The maximum atomic spin moment and gap between filled and empty levels below are computed values. We got them with LDA in SIESTA 5.4.2, for 7 point defects in crystals that contain nitrogen. Before these runs, the structures had already been relaxed, using HSE06.

```
crystal  crystal structure                                    defect  max. spin moment of an atom (μB)  gap between filled and empty levels (eV)
ZnCN2                I-42d                Se-doped, cell of 32 atoms                              0.47                                     0.591
Si2N2O              Cmc2_1                Ir-doped, cell of 60 atoms                              0.52                                     0.415
Y2C3N6                C2/m                Al-doped, cell of 33 atoms                              0.57                                     0.395
TaNO                  C2/m                Ir-doped, cell of 36 atoms                              0.81                                     0.255
CuPN2                I-42d                Ni-doped, cell of 64 atoms                              0.79                                     0.198
SiN2                  Pa-3                Co-doped, cell of 48 atoms                              0.64                                     0.136
Si3N4                 P31c  far pair of Re dopants, cell of 28 atoms                              0.70                                     0.000
```

The maximum atomic spin moment runs from 0.47 μB for Se-doped ZnCN2 up to 0.81 μB for Ir-doped TaNO. Now compare the maximum atomic spin moment with the gap between filled and empty levels. A larger maximum atomic spin moment mostly comes with a smaller gap between filled and empty levels. But look at Ir-doped TaNO and Co-doped SiN2. Ir-doped TaNO has the larger maximum atomic spin moment, 0.81 μB against 0.64 μB. Yet its gap between filled and empty levels is larger: 0.255 eV against 0.136 eV.